Films with (010) faces: calculated minimum direct gap, electron affinity, surface energy and ionisation energy

Listed below are 11 films with (010) faces together with their minimum direct gap, electron affinity, surface energy and ionisation energy, as calculated with PBEsol using Quantum ESPRESSO 7.5.

```
crystal           crystal structure    film  minimum direct gap (eV)  electron affinity (eV)  surface energy (J/m²)  ionisation energy (eV)
SrCl2(010)                     Pnnm  13.3 Å                      5.1                   2.500                   0.26                   7.533
YNbO4(010)                     P2/c  10.8 Å                      3.3                   3.900                   1.44                   7.065
TaInO4(010)                    P2/c  17.4 Å                      3.2                   3.891                   0.87                   7.045
SiGeN2O(010)                     Cm   8.9 Å                      2.1                   4.607                   1.94                   6.583
Zn4SeS3(010)                     Cm   7.7 Å                      2.5                   3.546                   0.43                   6.084
MgZn2O3(010)                   Imm2   4.8 Å                      2.3                   4.016                   1.09                   5.934
TiO2(010)                    P2_1/c   7.3 Å                      1.9                   3.820                   1.91                   5.718
ZnCd3Te4(010)                    Cm   4.5 Å                      2.4                   3.184                   0.22                   5.559
MgZn2Cd2Te5(010)               Imm2   4.5 Å                      2.1                   3.362                   0.26                   5.429
Pb2O3(010)                     Cmcm  11.1 Å                      1.3                   4.056                   0.35                   5.247
Na2LiN3O6(010)                 Imm2   5.1 Å                      2.5                   2.671                   0.21                   5.027
```

- Crystals with a larger electron affinity tend to have a higher surface energy as well.
- The comparison of Pb2O3(010) with TiO2(010) departs from the trend: the electron affinity is 4.056 eV for Pb2O3(010) and 3.820 eV for TiO2(010), but the surface energy is 0.35 J/m² and 1.91 J/m², so Pb2O3(010) has the lower value.
- The 7 crystals that contain oxygen have a mean surface energy of 1.12 J/m², while the others average 0.29 J/m².